# Summary of distance to the site's neighbours, change in volume per atom and substitution energy for tantalum-doped crystals that contain tungsten

Below are 10 tantalum-doped crystals that contain tungsten. Their distance to the site's neighbours, change in volume per atom and substitution energy were calculated using MACE-MPA-0 as implemented in MACE.

| crystal | crystal structure | defect | mean distance to neighbours (Å) | change in volume (%) | substitution energy (eV) |
|---|---|---|---|---|---|
| Hf2Nb3WN6 | P3m1 | Ta-doped, cell of 48 atoms | 2.1696 | 0.66 | -2.386 |
| W4MoN5 | P-6m2 | Ta-doped, cell of 40 atoms | 2.2086 | 0.61 | -1.551 |
| W2MoN3 | P-6m2 | Ta-doped, cell of 24 atoms | 2.2070 | 0.95 | -1.508 |
| TiAl2W3C2 | P3m1 | Ta-doped, cell of 32 atoms | 2.1398 | 0.49 | -1.260 |
| W7Mo | C2/m | Ta-doped, cell of 24 atoms | 2.7661 | 0.58 | -0.568 |
| ThWB4 | Cmmm | Ta-doped, cell of 24 atoms | 2.4575 | 0.85 | -0.508 |
| Al4W | I4/m | Ta-doped, cell of 25 atoms | 2.7729 | 1.21 | -0.322 |
| W | Pm-3n | Ta-doped, cell of 32 atoms | 2.8482 | 0.48 | -0.040 |
| WB4 | Immm | Ta-doped, +1.5% biaxial strain in the (001) plane, cell of 30 atoms | 2.3104 | 0.44 | 0.173 |
| NbWSi4 | C2/m | Ta-doped, cell of 36 atoms | 2.6647 | -0.01 | 0.204 |

Crystals with a higher substitution energy tend to have a larger distance to the site's neighbours as well. Compare Ta-doped WB4 and Ta-doped W7Mo: 0.173 eV against -0.568 eV for the substitution energy, but 2.3104 Å against 2.7661 Å for the distance to the site's neighbours, so the distance to the site's neighbours of Ta-doped WB4 is smaller despite its higher substitution energy. Likewise, Ta-doped TiAl2W3C2 has a higher substitution energy than Ta-doped W4MoN5 (-1.260 eV and -1.551 eV respectively), although the distance to the site's neighbours of Ta-doped TiAl2W3C2, 2.1398 Å, is smaller than that of Ta-doped W4MoN5, 2.2086 Å. The substitution energy ranges from -2.386 eV for Ta-doped Hf2Nb3WN6 to 0.204 eV for Ta-doped NbWSi4. All defects are neutral, with energies given for atoms exchanged with the pure elements.